# Point defects in crystals that contain tellurium: outward shift of the neighbours and gap between filled and empty levels

This table gives calculated outward shift of the neighbours and gap between filled and empty levels for 9 point defects in crystals that contain tellurium. The method is PBEsol, and the calculations were done in Quantum ESPRESSO 7.5.

```
crystal,crystal structure,defect,mean outward shift of neighbours (Å),gap between filled and empty levels (eV)
ZrHfTe2Se2,P2/m,"Se vacancy, cell of 23 atoms",0.4,0.000
Zn2TeS,P3m1,"Te-on-Zn antisite (site 6 of 6), cell of 36 atoms",0.3,0.000
SnPbTeS,R3m,"Pb-on-Te antisite, cell of 28 atoms",-0.1,0.000
Zn2CdHg3Te6,P3m1,"Zn vacancy (site 2 of 2), cell of 35 atoms",-0.1,0.000
Pb5TeSe4,R-3m,"Se-on-Pb antisite (site 1 of 3), cell of 30 atoms",-0.1,0.126
Cd2TeSe,R3m,"Cd vacancy (next to 3 Se and 1 Te), cell of 27 atoms",-0.1,0.000
PbTe,rock salt,"Pb vacancy, cell of 31 atoms",0.0,0.000
Hg6Te5Se,P3m1,"Hg vacancy (site 2 of 6), cell of 35 atoms",-0.3,0.000
GeSnTe2,Pm,"Te-on-Ge antisite (site 1 of 2), cell of 24 atoms",0.1,0.000
```

Between the outward shift of the neighbours and the gap between filled and empty levels, this table shows no clear connection. The outward shift of the neighbours ranges from −0.3 Å for the Hg vacancy in Hg6Te5Se to 0.4 Å for the Se vacancy in ZrHfTe2Se2.